Results on formation energy, elastic constant C44, elastic constant C12 and elastic constant C33 for crystals that contain aluminium

This report covers 7 crystals that contain aluminium. Their formation energy, elastic constant C44, elastic constant C12 and elastic constant C33 were obtained from r2SCAN calculations carried out in VASP and are given in the following table.

| crystal | structure | formation energy (eV/atom) | C44 (GPa) | C12 (GPa) | C33 (GPa) |
|---|---|---|---|---|---|
| Al3CuAs2Te2 | P-4m2 | -0.51 | 41.3 | 27.99 | 96.1 |
| BaAlGa | P-6m2 | -0.44 | 25.7 | 28.31 | 71.8 |
| NbAl5Pt2 | I4/mmm | -0.69 | 90.2 | 86.04 | 241.5 |
| AlCuO2 | R-3m | -2.34 | 41.9 | 81.43 | 607.3 |
| AlB2PN2 | P3m1 | -0.73 | 140.6 | 171.83 | 552.7 |
| Al4GaAs3N2 | I-4m2 | -0.56 | 69.1 | 56.45 | 148.3 |
| NbAl5Ni2 | I4/mmm | -0.57 | 115.1 | 70.01 | 246.2 |

At the upper end of the range, BaAlGa reaches a formation energy of -0.44 eV/atom. At the lower end stands AlCuO2, with -2.34 eV/atom. Crystals with a higher formation energy tend to have a lower elastic constant C33, although the relation is not strict. The comparison of NbAl5Ni2 with NbAl5Pt2 runs against this tendency. Although the formation energy of NbAl5Ni2 is higher, at -0.57 eV/atom compared with -0.69 eV/atom, its elastic constant C33 of 246.2 GPa is higher than the 241.5 GPa of NbAl5Pt2.